Calculated values of change in volume per atom and distance to the site's neighbours for point defects in crystals that contain germanium

We calculated the change in volume per atom and distance to the site's neighbours of 10 point defects in crystals that contain germanium with PBE, using VASP, and collect the results in the table below.

```
crystal,crystal structure,defect,change in volume (%),mean distance to neighbours (Å)
HfGeO4,I4_1/a,"Al-doped, cell of 24 atoms",-0.2,1.8131
Zn3Si2GeN6,P31m,"Ga-doped, cell of 36 atoms",0.8,1.9989
Si2Ge,C2/m,25% Ga,0.3,2.4421
SiGePbC,P3m1,"25% As, −2.4% biaxial strain in the (0001) plane",3.9,2.4947
Si13Ge3,R3m,"Sb-doped, cell of 32 atoms",1.2,2.5937
Si3Ge4Sn,Amm2,"12.5% Bi, −2.4% biaxial strain in the (010) plane",4.1,2.7043
Si5Ge3Sn2,R3m,"Sb-doped, cell of 30 atoms",2.4,2.7441
Mg8SiGe3,Pm-3m,"Ca-doped, cell of 24 atoms",2.7,2.8531
Sc2GeTe4,I-4m2,"In-doped, cell of 35 atoms",1.3,3.0666
GeSn2Te2Se,P3m1,"In-doped, cell of 24 atoms",-1.0,3.2099
```

The distance to the site's neighbours ranges from 1.8131 Å for Al-doped HfGeO4 to 3.2099 Å for In-doped GeSn2Te2Se. Within this set, the distance to the site's neighbours and the change in volume per atom show no clear relation to each other. The 3 crystals that contain tin have a mean distance to the site's neighbours of 2.8861 Å, compared with 2.4660 Å for the remaining crystals.